For 16 crystals of space group I-4, minimum optical phonon frequency, effective hole mass and minimum direct gap were calculated with PBEsol in GPAW 26.7.0 and are tabulated below.

\begin{tabular}{lrrr}
\hline
crystal & min. optical phonon at Γ (cm⁻¹) & hole mass (mₑ) & minimum direct gap (eV) \\
\hline
ZnAg2SiS4 & 31.6 & 0.92 & 1.6 \\
TiSnS4 & 73.0 & 0.77 & 1.2 \\
YPS4 & 83.1 & 0.56 & 2.1 \\
Al4GaAs5 & 97.5 & 0.20 & 1.6 \\
LiZnPTe4 & 30.7 & 0.48 & 1.1 \\
Si9Ge & 145.7 & 0.21 & 1.1 \\
Al5AsP4 & 133.7 & 0.32 & 1.8 \\
AlGaCu2Te4 & 56.4 & 0.17 & 0.7 \\
GaCu2BSe4 & 64.1 & 0.34 & 0.9 \\
LiZnPSe4 & 46.6 & 0.71 & 2.0 \\
AlIn4SbP4 & 61.1 & 0.15 & 0.8 \\
Si9Sn & 120.0 & 0.21 & 1.1 \\
AlGa4As5 & 85.6 & 0.10 & 0.7 \\
ZnAgPS4 & 55.0 & 0.72 & 2.3 \\
BeCdSi2As4 & 70.8 & 0.19 & 1.2 \\
LiBePS4 & 108.2 & 1.16 & 2.8 \\
\hline
\end{tabular}

Of all entries, Si9Ge has the highest minimum optical phonon frequency, at 145.7 cm⁻¹, and LiZnPTe4 the lowest, at 30.7 cm⁻¹. The effective hole mass and the minimum optical phonon frequency show no clear relation in this table. The 4 crystals that contain zinc have a mean minimum optical phonon frequency of 41.0 cm⁻¹, the others one of 91.6 cm⁻¹. These calculations say nothing about whether all of the crystals can be made. Some are known only on paper.